# A table of calculated formation energy and minimum direct gap for crystals of space group Immm that contain oxygen

Using the unnamed code and r2SCAN, we determined the formation energy and minimum direct gap of 13 crystals of space group Immm that contain oxygen. The table summarizes these results.

| crystal | formation energy (eV/atom) | minimum direct gap (eV) |
|---|---|---|
| Zr3HfO8 | −3.7037 | 4.199 |
| Zr2HfO6 | −3.7008 | 4.122 |
| Zr3SnO8 | −3.2123 | 3.216 |
| HfSi3O8 | −2.9193 | 4.294 |
| TiSi3O8 | −2.9134 | 2.252 |
| Ti2SiGeO8 | −2.7949 | 1.621 |
| Zr2GeO6 | −2.7407 | 1.512 |
| ZrTiGe2O8 | −2.6012 | 1.937 |
| HfSn3O8 | −2.3262 | 2.486 |
| HfGe3O8 | −2.2220 | 2.412 |
| Lu2TaN3O | −1.8577 | 0.554 |
| Sc2TaN3O | −1.7172 | 0.462 |
| NaLiCu2O2 | −1.1557 | 1.854 |

The formation energy tended to fall as the minimum direct gap rose. One deviation concerned HfGe3O8 and Ti2SiGeO8. Although HfGe3O8 had the larger minimum direct gap, with 2.412 eV against 1.621 eV, its formation energy (−2.2220 eV/atom) was higher than that of Ti2SiGeO8 (−2.7949 eV/atom). The calculations placed HfSi3O8 at the top of the range in minimum direct gap, with 4.294 eV, and Sc2TaN3O at the bottom, with 0.462 eV.